**Crystals that contain lithium compared by formation energy, maximum atomic spin moment and volume per atom**

The table lists the formation energy, maximum atomic spin moment and volume per atom of 9 crystals that contain lithium. All values were calculated with PBE+U in VASP.

```
crystal       structure  formation energy (eV/atom)  max. spin moment of an atom (μB)  volume per atom (Å³)
Li5V2Fe5O12          C2                       -2.05                               4.3                   9.6
LiFePO4            Pnma                       -2.49                               3.8                  10.8
LiTl2NiF6         Fm-3m                       -2.30                               1.8                  13.3
Li3Ni2BiO6         C2/m                       -1.71                               1.8                  10.1
Na6Li2Ni5O10         Cm                       -1.38                               1.1                  12.5
Li8FeO5F           P6_3                       -2.20                               4.2                   9.8
Li3Mn2NiO6         C2/m                       -1.99                               3.6                   9.1
Li4CrTlO4          Fmm2                       -1.80                               2.9                  12.4
Li3Mn2FeO6         C2/m                       -2.08                               4.2                   9.4
```

Maximum atomic spin moment and volume per atom mostly run in opposite directions. A larger maximum atomic spin moment usually comes with a smaller volume per atom. Compare Li8FeO5F with Li3Mn2NiO6. The maximum atomic spin moment of Li8FeO5F is larger, at 4.2 μB against 3.6 μB. But its volume per atom is larger, at 9.8 Å³ against 9.1 Å³. On average, the maximum atomic spin moment is 4.1 μB for the 4 crystals that contain iron. For the rest, it is 2.2 μB. The maximum atomic spin moment is largest for Li5V2Fe5O12, at 4.3 μB, and smallest for Na6Li2Ni5O10, at 1.1 μB.

Whether every crystal here can be made is not settled by these calculations. Some are hypothetical.